# Table of density of states near the Fermi level, change in volume per atom and substitution energy for point defects in crystals that contain silicon

Each row gives one of 9 point defects in crystals that contain silicon. The columns hold the density of states near the Fermi level, change in volume per atom and substitution energy, as calculated with r2SCAN in the unnamed plane-wave code.

| crystal | crystal structure | defect | DOS within 0.4 eV of the Fermi level (states/eV per atom) | change in volume (%) | substitution energy (eV) |
|---|---|---|---|---|---|
| Nb3Si | Pm-3n | Ge-doped, cell of 32 atoms | 1.02 | 0.4 | 0.29 |
| Co2Si | Pnma | Ni-doped, cell of 24 atoms | 0.61 | 0.2 | −0.35 |
| Nb5Si3 | P6_3/mcm | Sb-doped, cell of 32 atoms | 0.57 | 1.7 | 1.41 |
| ThRh2Si2 | I4/mmm | Bi-doped, cell of 25 atoms | 0.54 | 3.6 | 2.54 |
| Hf5Si3 | P6_3/mcm | Sb-doped, cell of 32 atoms | 0.47 | 1.5 | 0.91 |
| AlCo2Si2 | P-3m1 | Sb-doped, cell of 45 atoms | 0.30 | 1.8 | 1.72 |
| MoSi5C6 | Cm | N-doped, cell of 36 atoms | 0.18 | −0.3 | −2.02 |
| SiSn | Pmma | Sb-doped, cell of 32 atoms | 0.14 | 0.2 | 0.51 |
| Si4Ge3SnC2 | Cm | P-doped, cell of 30 atoms | 0.09 | −1.0 | −0.18 |

The largest change in volume per atom here is 3.6 %, for Bi-doped ThRh2Si2. The smallest is −1.0 %, for P-doped Si4Ge3SnC2. Where the change in volume per atom is larger, the substitution energy is mostly higher too. Compare Ge-doped Nb3Si with Sb-doped SiSn. The change in volume per atom of Ge-doped Nb3Si is larger, at 0.4 % versus 0.2 %. Its substitution energy, at 0.29 eV versus 0.51 eV, is lower all the same. All defects here carry no charge. Atoms are exchanged with the pure elements in computing their energies.